# Calculated band gap and effective hole mass for crystals that contain lithium

Collected here are 10 crystals that contain lithium together with their band gap and effective hole mass, as calculated in VASP 6.6.1 with TPSS. The geometries were taken from an earlier relaxation with PBEsol, a method different from the one used here.

```
crystal    structure  band gap (eV)  hole mass (mₑ)
Li2NbBiO6        R-3           1.60            1.96
Li2TaPO6          R3           3.84            2.26
LiNb2HO6          R3           3.03            1.72
Li2TaSbO6         R3           3.30            2.14
Li2TaNbO6        R-3           2.97            1.69
KLiTa2O6         R32           2.65            1.95
LiSbSe2         P3m1           0.46            0.08
Li3SbO4       Pmn2_1           2.94            1.20
NaLiS2         P-6m2           1.38            1.48
Li3BiO4       Pmn2_1           1.51            1.11
```

- The band gap and the effective hole mass largely go together: a larger band gap usually comes with a larger effective hole mass.
- One exception is Li2TaNbO6, which has a larger band gap than Li2NbBiO6 (2.97 eV against 1.60 eV) but a smaller effective hole mass (1.69 mₑ against 1.96 mₑ).
- Among these crystals, LiSbSe2 has the smallest band gap, 0.46 eV, and Li2TaPO6 the largest, 3.84 eV.
- The mean band gap is 3.19 eV for the 4 crystals that contain tantalum and 1.82 eV for those that do not.

These results say nothing about whether every crystal listed can be synthesised, and some are known only as computed structures.